**Debye temperature, elastic constant C13 and density for crystals of three elements**

We calculated Debye temperature, elastic constant C13 and density for 10 crystals of three elements. The method was MACE-MPA-0. The program was MACE 0.3.16. The results are listed below.

```
crystal   structure  elastic Debye temperature (K)  C13 (GPa)  density (g/cm³)
YAlN2        P4/mmm                         684.17      101.7              4.9
Zr2CO        P4/mmm                         582.93      141.3              6.9
TiNbCo6       P-6m2                         441.79      128.2              8.5
GeSnC3          R3m                         424.66       99.7              6.0
ZrNiGe2      P4/nmm                         402.33       90.1              7.5
Fe3Co2Pd      P-3m1                         401.81      112.2              8.7
W2MoN3       I4/mmm                         397.02      255.6             13.4
Ga2SiS        I-42d                         319.30       46.9              3.8
ZnHg3S4      P6_3mc                         185.13       33.8              6.6
KGdTe2         R-3m                         173.73       17.6              5.1
```

The elastic constants C13 mostly follow the densities. A crystal with a higher density usually has a higher elastic constant C13. ZnHg3S4 and YAlN2 are one exception to this. The density of ZnHg3S4 is higher (6.6 g/cm³ against 4.9 g/cm³). Its elastic constant C13 is lower (33.8 GPa against 101.7 GPa). A further case runs against the tendency. For Fe3Co2Pd, the density is 8.7 g/cm³, and for Zr2CO it is 6.9 g/cm³. The elastic constant C13 of Fe3Co2Pd is lower, at 112.2 GPa compared to 141.3 GPa for Zr2CO. The density ranges from 3.8 g/cm³ for Ga2SiS to 13.4 g/cm³ for W2MoN3.